Listed are 6 crystals of space group I-4 and their effective electron mass, minimum direct gap and volume per atom. The calculations used TPSS and were carried out in VASP 6.6.1.

| crystal | electron mass (mₑ) | minimum direct gap (eV) | volume per atom (Å³) |
|---|---|---|---|
| BeSO4 | 0.624 | 7.393 | 12.379 |
| MgSO4 | 0.607 | 5.956 | 17.952 |
| ZnSO4 | 0.614 | 5.304 | 16.087 |
| AlPS4 | 0.890 | 2.800 | 23.339 |
| InPS4 | 0.441 | 2.634 | 25.900 |
| ScPS4 | 1.453 | 1.692 | 24.198 |

Crystals with a larger volume per atom tend to have a smaller minimum direct gap. Not every crystal fits. MgSO4 has the larger volume per atom (17.952 Å³, against 16.087 Å³ for ZnSO4) but the larger minimum direct gap (5.956 eV, against 5.304 eV). Of the crystals listed, 3 contain oxygen. Their mean minimum direct gap is 6.218 eV, while the remaining crystals average 2.375 eV. The minimum direct gap ranges from 1.692 eV for ScPS4 to 7.393 eV for BeSO4.